Point defects in crystals that contain carbon and their change in volume per atom and substitution energy

Calculations with UPET at the PET-OMAD-S level have now been completed for 11 point defects in crystals that contain carbon, and the table gives their change in volume per atom and substitution energy.

| crystal | crystal structure | defect | change in volume (%) | substitution energy (eV) |
|---|---|---|---|---|
| Si2CN4 | Aea2 | Sn-doped, cell of 28 atoms | -0.68 | 3.80 |
| WSiC2 | P6_3mc | In-doped, cell of 32 atoms | 3.09 | 2.61 |
| NbSiC2 | P6_3mc | As-doped, cell of 32 atoms | 2.94 | 1.01 |
| Ti3Al2W3C4 | P-3m1 | Nb-doped, cell of 48 atoms | 0.33 | 0.79 |
| Si4GeC | P3m1 | Sb-doped, cell of 24 atoms | 2.54 | 0.70 |
| TiTaWC3 | I4mm | V-doped, cell of 30 atoms | -1.39 | 0.45 |
| Ta2C | CdI2 type | V-doped, cell of 27 atoms | -1.05 | 0.38 |
| TiNbAlC | P-6m2 | Sn-doped, cell of 32 atoms | 0.99 | 0.15 |
| Ti4C3N | Pm-3m | S-doped, cell of 32 atoms | 3.06 | -0.09 |
| MgNi3C | Pm-3m | P-doped, cell of 40 atoms | 3.74 | -0.54 |
| In2TeC | R3m | P-doped, cell of 28 atoms | 2.93 | -2.99 |

Ranked by change in volume per atom, P-doped MgNi3C stands at the top with 3.74 % and V-doped TiTaWC3 at the bottom with -1.39 %. Here, change in volume per atom seems unrelated to substitution energy.

Defect energies are given for neutral defects, with atoms exchanged with the pure elements.